Project table of crystals of space group R3m that contain nitrogen with volume per atom, density of states near the Fermi level and density

This table holds the volume per atom, density of states near the Fermi level and density for 12 crystals of space group R3m that contain nitrogen. None of it is measured: the numbers were computed with LDA, using VASP 6.6.1. Unlike the other columns, the mean atomic mass is simply worked out from the formula.

```json
[
  {"crystal": "Ti3V2C2N3", "volume per atom (Å³)": 8.94, "mean atomic mass (u)": 31.15, "DOS within 0.2 eV of the Fermi level (states/eV per atom)": 0.4, "density (g/cm³)": 5.8},
  {"crystal": "Ti2Nb2VN5", "volume per atom (Å³)": 9.44, "mean atomic mass (u)": 40.25, "DOS within 0.2 eV of the Fermi level (states/eV per atom)": 0.5, "density (g/cm³)": 7.1},
  {"crystal": "NbVCN", "volume per atom (Å³)": 9.61, "mean atomic mass (u)": 42.47, "DOS within 0.2 eV of the Fermi level (states/eV per atom)": 0.4, "density (g/cm³)": 7.3},
  {"crystal": "Al2Ga3As2N3", "volume per atom (Å³)": 14.70, "mean atomic mass (u)": 45.50, "DOS within 0.2 eV of the Fermi level (states/eV per atom)": 0.2, "density (g/cm³)": 5.1},
  {"crystal": "B4Sb2AsN", "volume per atom (Å³)": 13.82, "mean atomic mass (u)": 46.96, "DOS within 0.2 eV of the Fermi level (states/eV per atom)": 0.1, "density (g/cm³)": 5.6},
  {"crystal": "Ga5AsN4", "volume per atom (Å³)": 12.83, "mean atomic mass (u)": 47.96, "DOS within 0.2 eV of the Fermi level (states/eV per atom)": 0.1, "density (g/cm³)": 6.2},
  {"crystal": "Al4Sb2AsN", "volume per atom (Å³)": 22.01, "mean atomic mass (u)": 55.05, "DOS within 0.2 eV of the Fermi level (states/eV per atom)": 0.2, "density (g/cm³)": 4.2},
  {"crystal": "TiTaCN", "volume per atom (Å³)": 10.05, "mean atomic mass (u)": 63.71, "DOS within 0.2 eV of the Fermi level (states/eV per atom)": 0.3, "density (g/cm³)": 10.5},
  {"crystal": "CdSnN2", "volume per atom (Å³)": 15.33, "mean atomic mass (u)": 64.78, "DOS within 0.2 eV of the Fermi level (states/eV per atom)": 0.2, "density (g/cm³)": 7.0},
  {"crystal": "Ga4Sb2AsN", "volume per atom (Å³)": 22.02, "mean atomic mass (u)": 76.42, "DOS within 0.2 eV of the Fermi level (states/eV per atom)": 0.2, "density (g/cm³)": 5.8},
  {"crystal": "WMoN", "volume per atom (Å³)": 11.67, "mean atomic mass (u)": 97.93, "DOS within 0.2 eV of the Fermi level (states/eV per atom)": 0.5, "density (g/cm³)": 13.9},
  {"crystal": "In4Sb2AsN", "volume per atom (Å³)": 27.02, "mean atomic mass (u)": 98.97, "DOS within 0.2 eV of the Fermi level (states/eV per atom)": 0.2, "density (g/cm³)": 6.1}
]
```

On the whole, the mean atomic mass goes up as the volume per atom goes up. Expect some exceptions. An exception to watch for is Al2Ga3As2N3. Its volume per atom of 14.70 Å³ is above the 10.05 Å³ of TiTaCN, and still its mean atomic mass (45.50 u) is lower than that of TiTaCN (63.71 u).

Of all the entries, In4Sb2AsN has the largest volume per atom, at 27.02 Å³, and Ti3V2C2N3 has the smallest, at 8.94 Å³. Look at B4Sb2AsN 13.82 Å³, Al4Sb2AsN 22.01 Å³, Ga4Sb2AsN 22.02 Å³, In4Sb2AsN 27.02 Å³. One element is swapped for the next one down its group each time, and the volume per atom increases at every step. The mean volume per atom is 21.22 Å³ among the 4 crystals that contain antimony and 11.57 Å³ among the rest.